This table holds the calculated electron affinity, minimum direct gap and ionisation energy of 11 films that contain yttrium. The calculations were done in VASP at the r2SCAN level. Before these calculations, all structures were relaxed with PBE.

```
crystal          crystal structure    film  electron affinity (eV)  minimum direct gap (eV)  ionisation energy (eV)
Y3C2I(11-20)                 P-3m1   7.5 Å                     2.2                     0.79                   2.869
YN(001)                  rock salt  14.7 Å                     2.8                     0.59                   3.351
YIrC2(110)                    Amm2   8.5 Å                     3.3                     0.42                   3.652
YIn2N3(010)                   Immm   9.7 Å                     3.5                     0.68                   4.152
LaYO3(11-20)                  P3m1   9.5 Å                     1.0                     3.53                   4.274
Y2Te2O(11-20)                P-6m2   4.0 Å                     3.4                     1.10                   4.381
YAl2InN4(11-20)               P3m1   8.5 Å                     2.8                     1.65                   4.497
KYS2(11-20)                   R-3m   8.1 Å                     2.0                     2.93                   4.917
Ba2YTaO6(110)                Fm-3m   6.0 Å                     2.5                     2.69                   5.159
Y2O3(0001)                   P-3m1  17.7 Å                     1.8                     4.81                   6.599
YNbO4(100)                    P2_1   5.2 Å                     4.0                     3.28                   7.131
```

Looking at the minimum direct gap column, the values range from 0.42 eV for YIrC2(110) up to 4.81 eV for Y2O3(0001). In most cases, the crystal with the higher ionisation energy also has the larger minimum direct gap. An exception: Ba2YTaO6(110) has an ionisation energy of 5.159 eV and LaYO3(11-20) one of 4.274 eV, so the ionisation energy of Ba2YTaO6(110) is higher. Even so, the minimum direct gap of Ba2YTaO6(110) (2.69 eV) is smaller than that of LaYO3(11-20) (3.53 eV). Compare YIrC2(110) with Y3C2I(11-20) as well: with 3.652 eV against 2.869 eV, YIrC2(110) has the higher ionisation energy, but with 0.42 eV against 0.79 eV, its minimum direct gap is smaller. Averaged over the 5 crystals that contain oxygen, the minimum direct gap is 3.08 eV. For the remaining crystals the mean is 1.18 eV.